**Results for crystals of space group P-4m2 that contain silicon: net spin moment per atom outside the frozen 4f shells and volume per atom**

The table lists the net spin moment per atom outside the frozen 4f shells and volume per atom of 8 crystals of space group P-4m2 that contain silicon. I calculated all values with PBE in VASP.

| crystal | net moment per atom, without frozen 4f (μB) | volume per atom (Å³) |
|---|---|---|
| Nd2MnIr3Si4 | 0.00 | 17.11 |
| Tm2Co3PtSi4 | 0.00 | 14.97 |
| Nd2Fe3CoSi4 | 0.00 | 15.67 |
| Nd2FeCo3Si4 | 0.00 | 15.56 |
| Pr4Fe3RuSi4 | 0.03 | 19.91 |
| Er2Fe3CoSi4 | 0.06 | 14.63 |
| Nd2MnFe3Si4 | 0.24 | 15.97 |
| Nd2Mn3FeSi4 | 0.62 | 16.32 |

In this set, Pr4Fe3RuSi4 has the largest volume per atom and Er2Fe3CoSi4 the smallest volume per atom, with values of 19.91 Å³ and 14.63 Å³. In this table, the volume per atom and the net spin moment per atom outside the frozen 4f shells show no clear relation. The 4 crystals that contain cobalt have a mean volume per atom of 15.21 Å³, the others a mean of 17.33 Å³.